## Calculated c-axis product of resistivity and mean free path, volume per atom and density of states near the Fermi level of crystals that contain platinum

I calculated the c-axis product of resistivity and mean free path, volume per atom and density of states near the Fermi level of 12 crystals that contain platinum with PBEsol in VASP 6.6.1 and list the results in the table below.

\begin{tabular}{lrrrr}
\hline
crystal & structure & c-axis product of resistivity and mean free path (×10⁻¹⁶ Ω m²) & volume per atom (Å³) & DOS within 0.2 eV of the Fermi level (states/eV per atom) \\
\hline
FeCoPt & P3m1 & 11.12 & 12.58 & 1.2 \\
AlNiPt & I4mm & 9.72 & 12.80 & 0.4 \\
CoNiPt2 & I-4m2 & 8.25 & 12.92 & 1.2 \\
Ga2PtRh & P4/mmm & 20.88 & 14.10 & 0.4 \\
PtRu & P4/mmm & 3.42 & 14.12 & 1.3 \\
PtSnO2 & R-3m & 42.80 & 14.51 & 0.4 \\
PtIr & WC type & 3.80 & 14.62 & 1.7 \\
CuPt4Ir & I422 & 7.48 & 14.98 & 1.2 \\
AuPt3 & I4/mmm & 6.57 & 15.47 & 1.4 \\
Pt3Si2 & P-3m1 & 12.35 & 15.75 & 0.4 \\
SrGa2Pt3 & P6/mmm & 7.19 & 18.07 & 0.3 \\
LaPt5 & P6/mmm & 7.14 & 18.25 & 0.7 \\
\hline
\end{tabular}

As a rule, though not without exceptions, the crystals with a higher density of states near the Fermi level are those whose c-axis product of resistivity and mean free path is smaller. An exception: FeCoPt has a higher density of states near the Fermi level than SrGa2Pt3 (1.2 states/eV per atom against 0.3 states/eV per atom), yet its c-axis product of resistivity and mean free path of 11.12 ×10⁻¹⁶ Ω m² is larger than the 7.19 ×10⁻¹⁶ Ω m² of SrGa2Pt3.

CoNiPt2 is a further exception: its density of states near the Fermi level is higher than that of LaPt5 (1.2 states/eV per atom against 0.7 states/eV per atom), yet its c-axis product of resistivity and mean free path is larger than that of LaPt5 (8.25 ×10⁻¹⁶ Ω m² against 7.14 ×10⁻¹⁶ Ω m²). Of all entries, PtSnO2 has the largest c-axis product of resistivity and mean free path (42.80 ×10⁻¹⁶ Ω m²) and PtRu the smallest (3.42 ×10⁻¹⁶ Ω m²).